These 12 crystals that contain germanium are listed with their elastic constant C12 and elastic constant C11, which we calculated with MACE-MPA-0 in MACE. The formula alone gives the mean atomic mass. It does not depend on the calculations.

```
crystal     structure  C12 (GPa)  C11 (GPa)  mean atomic mass (u)
Ge3Sn5C4         P3m1      62.06      108.7                    72
Ti4GeC3         P-43m     102.41      157.7                    38
Fe4Si3Ge           R3     103.00      331.3                    48
GeSb7             R3m      27.71       70.3                   116
InCo4Ge3           R3     102.67      235.6                    71
KLaGeO4        P4/nmm      72.08      180.8                    45
Ge2SeS           R-3m      35.96      106.3                    64
LaCd2Ge2        P-3m1      40.94      113.3                   102
Sr2GePbO6      P4/mmm      75.65      238.8                    55
GeCO4           F-43m     150.89      161.2                    25
MgTiGeSnO6         R3     103.74      221.5                    36
HfGeN2         P4/mmm      91.59      326.9                    70
```

As the elastic constant C12 goes up, the mean atomic mass mostly goes down. Compare InCo4Ge3 and KLaGeO4. The elastic constant C12 of InCo4Ge3 is higher (102.67 GPa against 72.08 GPa), but its mean atomic mass is higher (71 u against 45 u).